The table lists the formation energy and band gap of 9 crystals of space group R-3. All values were calculated with PBE in VASP 6.6.1.

```
crystal    formation energy (eV/atom)  band gap (eV)
ZnFeC2O6                      -1.3145           0.00
MnFeC2O6                      -1.3273           0.00
MgFeO3                        -1.8135           0.00
Sr2ScRuO6                     -2.4965           0.00
AlCuC2O6                      -1.5613           1.50
TaCd2BiO6                     -1.7148           2.00
La2TiZnO6                     -2.9817           3.08
Ba2LaTaO6                     -3.1009           3.65
NaNbO3                        -2.5570           4.07
```

There is an inverse trend between the band gap and the formation energy. Crystals with a larger band gap mostly show a lower formation energy. AlCuC2O6 and Sr2ScRuO6 go against this trend. AlCuC2O6 has the larger band gap of the two, 1.50 eV against 0.00 eV. Yet its formation energy is higher: -1.5613 eV/atom against -2.4965 eV/atom. Crystals that contain carbon number 3. On average their formation energy is -1.4010 eV/atom, against -2.4441 eV/atom for the others.

Not all of these crystals may be possible to make. The calculations do not settle this, and some exist only on paper.